Minimum optical phonon frequency, density and maximum zone-centre phonon frequency without LO shift for a set of crystals of space group I422

Using the unnamed code with PBEsol, we calculated the minimum optical phonon frequency, density and maximum zone-centre phonon frequency without LO shift of 6 crystals of space group I422. The results are tabulated here.

```
crystal    min. optical phonon at Γ (cm⁻¹)  density (g/cm³)  max. phonon at Γ, no LO shift (cm⁻¹)
SrCaO4                              162.50              4.3                                875.11
ZnAl4Ni                             137.35              4.4                                334.89
Al4CuIr                             129.63              6.7                                346.89
Ga4CuIr                              90.59              9.7                                285.68
KNaGa2Te4                            50.31              5.0                                223.35
CuPt4Ir                             −31.01             19.1                                321.01
```

The data show a tendency for density to be lower where minimum optical phonon frequency is higher. An exception is Al4CuIr, whose minimum optical phonon frequency of 129.63 cm⁻¹ exceeds that of KNaGa2Te4 (50.31 cm⁻¹), yet whose density (6.7 g/cm³) is higher than that of KNaGa2Te4 (5.0 g/cm³).

On average, density is 11.8 g/cm³ for the 3 crystals that contain iridium and 4.6 g/cm³ for the rest. Densities range from 4.3 g/cm³ for SrCaO4 to 19.1 g/cm³ for CuPt4Ir. Negative entries in the phonon frequency table denote imaginary frequencies, indicating that the structure is not stable in this form.